Calculated density and refractive index for crystals that contain gallium

This table covers 18 crystals that contain gallium. Their density and refractive index come from PBEsol calculations run in VASP 6.6.1.

```
crystal     structure  density (g/cm³)  long-wavelength refractive index
LuGaO3            R3m            7.675                              2.25
ZnGa2S4         I-42m            3.910                              2.51
Ga2SeS         Pmn2_1            4.399                              2.84
Al2Ga2AsP3         Cm            3.592                              3.14
YGa3O6             R3            6.127                              2.11
Y2AlGaO6          R-3            5.863                              2.10
AlGaO3            R32            5.254                              1.94
AlGa2N3          Imm2            5.215                              2.32
AlGaAsP            Pm            3.911                              3.22
ScGaN2           Pmmn            5.729                              3.02
Y2GaInO6           R3            5.983                              2.12
MgZnGa4O8       F-43m            5.648                              1.98
ScAl3Ga2N6         Cm            4.257                              2.35
GaBiTeO6         P312            7.194                              2.27
Ga2O3             R-3            6.104                              2.05
ScGaN2          P-4m2            4.626                              2.57
MgZnGaAgS4        I-4            3.936                              2.45
AlGa2BN4         Amm2            5.002                              2.35
```

In most pairs, the crystal with the higher refractive index has the lower density. Compare GaBiTeO6 with AlGaO3: the refractive index is 2.27 against 1.94, while the density is 7.194 g/cm³ against 5.254 g/cm³, so GaBiTeO6 has the higher density despite the higher refractive index. Of the crystals listed, 8 contain oxygen. Their mean refractive index is 2.10, while that of the others is 2.68.